**Calculated volume per atom and maximum atomic spin moment of crystals of space group P3m1**

The volume per atom and maximum atomic spin moment shown here for 6 crystals of space group P3m1 come from PBE+D3(BJ) calculations run in VASP 6.6.1.

| crystal | volume per atom (Å³) | max. spin moment of an atom (μB) |
|---|---|---|
| NbMoTeSe3 | 21.50 | 0.3 |
| Re4Te3Se5 | 20.94 | 0.4 |
| V4Te3Se2S3 | 19.59 | 0.8 |
| V2Sn3Se2S8 | 20.72 | 1.2 |
| HfTaVTe6 | 25.80 | 1.4 |
| V2Pt2Se7S | 19.71 | 1.4 |

- The volume per atom ranges from 19.59 Å³ for V4Te3Se2S3 up to 25.80 Å³ for HfTaVTe6.
- For this set, the volume per atom and the maximum atomic spin moment look largely unrelated.
- Re4Te3Se5 and V2Sn3Se2S8 have nearly the same volume per atom (20.94 Å³ and 20.72 Å³), but clearly different values of maximum atomic spin moment: 0.4 μB and 1.2 μB.
- For the 3 crystals that contain sulfur, the mean volume per atom comes to 20.01 Å³. The remaining crystals average 22.75 Å³.